### Formation energy and mean nearest-neighbour distance computed for crystals of space group R3m that contain nitrogen

The table below lists the formation energy and mean nearest-neighbour distance of 6 crystals of space group R3m that contain nitrogen, all calculated with PBEsol in VASP.

<table>
<tr><th>crystal</th><th>formation energy (eV/atom)</th><th>mean nearest-neighbour distance (Å)</th></tr>
<tr><td>Y2Sc3Al2N7</td><td>−1.6906</td><td>2.219</td></tr>
<tr><td>YSc3GaN5</td><td>−1.6157</td><td>2.234</td></tr>
<tr><td>Ga2In2Sb3N</td><td>0.0898</td><td>2.451</td></tr>
<tr><td>Ti3Nb2V2N7</td><td>−1.5188</td><td>2.093</td></tr>
<tr><td>LiNO3</td><td>−0.9937</td><td>1.409</td></tr>
<tr><td>Al4AsN3</td><td>−0.9836</td><td>1.960</td></tr>
</table>

Across the table, the mean nearest-neighbour distance ranges from 1.409 Å for LiNO3 to 2.451 Å for Ga2In2Sb3N. We see no clear connection between the formation energy and the mean nearest-neighbour distance among these crystals. LiNO3 and Al4AsN3 have nearly the same formation energy (−0.9937 eV/atom and −0.9836 eV/atom), yet their mean nearest-neighbour distance differs clearly, 1.409 Å against 1.960 Å.